Calculated band gap and effective hole mass for crystals of three elements

This table holds calculated values of the band gap and effective hole mass for 8 crystals of three elements. The calculations were done in VASP at the mBJ level. Before these calculations, the structures were relaxed with a different method, PBE+D3(BJ). We should keep in mind that the mean atomic mass comes from the formula alone, not from the calculations.

```
crystal,structure,band gap (eV),hole mass (mₑ),mean atomic mass (u)
HfPtSe4,P2/m,0.42,0.36,115
Hf2SeS3,P3m1,1.21,0.41,89
Al2TeSe,R3m,1.54,0.45,65
HfSiTe4,Cmc2_1,0.51,0.59,119
WMoO4,P-6m2,0.54,0.67,57
HfTiI8,P2,1.39,0.75,124
Ge2CO2,I-4m2,3.09,0.85,38
CdPbO2,P2_1/m,1.80,1.20,88
```

Crystals with a larger effective hole mass mostly have a larger band gap as well, although this is a tendency rather than a strict rule. Not every pair follows this. Although HfSiTe4 has a larger effective hole mass than Hf2SeS3 (0.59 mₑ against 0.41 mₑ), its band gap is smaller (0.51 eV against 1.21 eV).

A similar case involves WMoO4 and Al2TeSe. Comparing the two, WMoO4 has the larger effective hole mass at 0.67 mₑ, whereas Al2TeSe has 0.45 mₑ. Even so, the band gap of WMoO4 is smaller than that of Al2TeSe, 0.54 eV against 1.54 eV. The mean effective hole mass is 0.41 mₑ among the 3 crystals that contain selenium and 0.81 mₑ among the rest.